Crystals that contain strontium compared by Debye temperature, band gap, Poisson's ratio and Young's modulus

The table below lists the Debye temperature, band gap, Poisson's ratio and Young's modulus of 6 crystals that contain strontium, calculated with PBEsol in Quantum ESPRESSO.

```
crystal    structure  elastic Debye temperature (K)  band gap (eV)  Poisson's ratio  Young's modulus (GPa)
SrCa3     Cu3Au type                         182.67           0.00             0.30                  19.28
Ba2SrHg3       P-3m1                         146.74           0.00             0.27                  41.48
SrCd       CsCl type                         192.21           0.00             0.24                  44.27
SrPb3Se4       Pm-3m                         207.82           0.30             0.27                  69.55
Sr2IN           R-3m                         262.98           1.85             0.25                  70.10
SrZrO3          Pnma                         550.39           3.75             0.27                 220.56
```

The table suggests that the Debye temperature generally follows the band gap: crystals whose band gap is larger mostly have a Debye temperature that is higher too.